## Computed shear modulus, transverse speed of sound, formation energy and linear thermal expansion coefficient at 300 K of crystals of two elements

Listed here are 8 crystals of two elements with their shear modulus, transverse speed of sound, formation energy and linear thermal expansion coefficient at 300 K. These are calculated values, obtained with PBEsol in VASP 6.6.1, not measurements.

| crystal | structure | shear modulus (GPa) | transverse speed of sound (km/s) | formation energy (eV/atom) | linear thermal expansion at 300 K (×10⁻⁶/K) |
|---|---|---|---|---|---|
| CaF2 | fluorite | 42.1 | 3.6 | −3.9667 | 18 |
| YZn5 | P6/mmm | 58.5 | 2.9 | −0.3136 | 17 |
| BeTe | zinc blende | 40.7 | 2.8 | −0.3478 | 7 |
| ZrAg | P4/nmm | 53.4 | 2.5 | −0.1520 | 10 |
| SrAs | P-62m | 25.5 | 2.4 | −1.0780 | 13 |
| NiGe2 | fluorite | 34.6 | 2.2 | −0.2317 | 14 |
| SrIr2 | cubic Laves | 58.8 | 2.0 | −0.2265 | 13 |
| NbV3 | Fm-3m | 29.1 | 2.0 | 0.0510 | 8 |

The formation energy ranges from −3.9667 eV/atom for CaF2 to 0.0510 eV/atom for NbV3. As a rule, crystals with a higher formation energy have a lower transverse speed of sound, though the tendency is not strict. One exception is YZn5. Its formation energy is higher than that of SrAs (−0.3136 eV/atom against −1.0780 eV/atom), yet its transverse speed of sound is higher (2.9 km/s against 2.4 km/s).